This table covers 16 crystals that contain tin. For each crystal it gives minimum direct gap and effective electron mass, as calculated with PBE in GPAW.

```
crystal	structure	minimum direct gap (eV)	electron mass (mₑ)
NaSnBr2Cl	P4/mmm	0.466	0.1
Ge2SnN4	Imma	0.467	0.1
SrCaSn2O6	Fm-3m	1.298	0.2
Ge2SnTe2S	Cm	0.599	0.2
Si3Ge2SnN8	C2	2.223	0.3
Si5Ge6Sn	P-4m2	0.341	0.3
ZrSnO3	P4mm	2.201	0.3
SnS2O6	Pa-3	2.052	0.4
Ca2HfSnO6	I4/m	4.011	0.4
TiPt2SnS8	C2/m	0.694	0.4
Sr2SnPbO6	C2/m	0.967	0.4
SrZrSnPbO6	I-4	3.313	0.4
SrZrSnPbO6	Pm	2.756	0.4
SnSiO4	P-6m2	2.613	0.5
Si2SnO6	C2	3.454	0.6
Hf2SiSnO8	P2	3.725	1.7
```

Of the crystals in the table, Ca2HfSnO6 has the largest minimum direct gap, at 4.011 eV. The smallest minimum direct gap belongs to Si5Ge6Sn, at 0.341 eV. A larger minimum direct gap mostly goes with a larger effective electron mass. This is a tendency, not a strict rule. The tendency fails for Si3Ge2SnN8 and TiPt2SnS8. The minimum direct gap is 2.223 eV for Si3Ge2SnN8 and 0.694 eV for TiPt2SnS8. The effective electron mass is 0.3 mₑ for Si3Ge2SnN8 and 0.4 mₑ for TiPt2SnS8, so that of Si3Ge2SnN8 is smaller. In the table, 10 crystals contain oxygen. Their mean minimum direct gap is 2.639 eV, against 0.798 eV for the rest.

Some crystals in this set exist only on paper. Calculations of this kind cannot tell which ones can be made.